We calculated minimum direct gap, lattice parameter a and density for 12 crystals of space group I-4m2 with PBEsol+D3(BJ) in GPAW 26.7.0, and the results are collected in the table below. The average atomic mass needs no calculation of this kind, since the formula fixes it.

```
crystal,minimum direct gap (eV),mean atomic mass (u),a (Å),density (g/cm³)
Mg2HgTe2Se,0.884,97.2,4.462,5.39
Zn2HgTe2Se,0.321,110.9,4.241,6.83
Al3Sb2As,0.942,66.6,4.205,4.22
Al2InAs2P,1.261,58.3,4.028,4.20
AlGa2As3,0.996,65.2,3.992,4.84
Al2GaAs3,1.332,58.1,3.988,4.31
Al2InAsP2,1.653,50.9,3.979,3.80
AlGa2As2P,1.404,57.9,3.939,4.45
Al2GaAsP2,1.621,43.4,3.893,3.46
Al3AsP2,1.710,36.3,3.892,2.90
Al2GaP3,1.726,36.1,3.847,2.98
Al2BAsP2,0.624,33.6,3.612,3.17
```

Sorting by mean atomic mass mostly sorts by lattice parameter a as well: crystals with a higher mean atomic mass generally show a larger lattice parameter a. The trend breaks for Zn2HgTe2Se and Mg2HgTe2Se. With 110.9 u against 97.2 u, the mean atomic mass of Zn2HgTe2Se is higher, while its lattice parameter a of 4.241 Å is smaller than the 4.462 Å of Mg2HgTe2Se. For lattice parameter a, the mean is 3.884 Å across the 7 crystals that contain phosphorus and 4.178 Å across the others.